The minimum direct gap and electron affinity of 7 films that contain cadmium follow, all computed in VASP 6.6.1 with r2SCAN. The crystal structures come from an earlier relaxation with PBEsol.

| crystal | crystal structure | film | minimum direct gap (eV) | electron affinity (eV) |
|---|---|---|---|---|
| CdCu2GeSe4(100) | I-42m | 8.6 Å | 0.9 | 4.86 |
| Zn3Cd2SeS4(11-20) | R3m | 4.0 Å | 2.8 | 3.44 |
| CdTe(110) | zinc blende | 9.2 Å | 1.9 | 3.59 |
| Li2CdSiO4(100) | C2/m | 19.2 Å | 2.6 | 0.53 |
| MgCdTeS(11-20) | R3m | 6.5 Å | 2.4 | 3.57 |
| MgCd4Te3Se2(100) | I-4m2 | 9.0 Å | 1.9 | 3.74 |
| MgCdSe2(110) | I-42d | 4.2 Å | 2.9 | 3.43 |

Of all entries, CdCu2GeSe4(100) shows the smallest minimum direct gap, 0.9 eV, and MgCdSe2(110) the largest minimum direct gap, 2.9 eV. As a rule, where the electron affinity is larger, the minimum direct gap is smaller. Compare Zn3Cd2SeS4(11-20) with Li2CdSiO4(100): the electron affinity of Zn3Cd2SeS4(11-20) is larger at 3.44 eV (against 0.53 eV), but its minimum direct gap of 2.8 eV is larger than the 2.6 eV of Li2CdSiO4(100).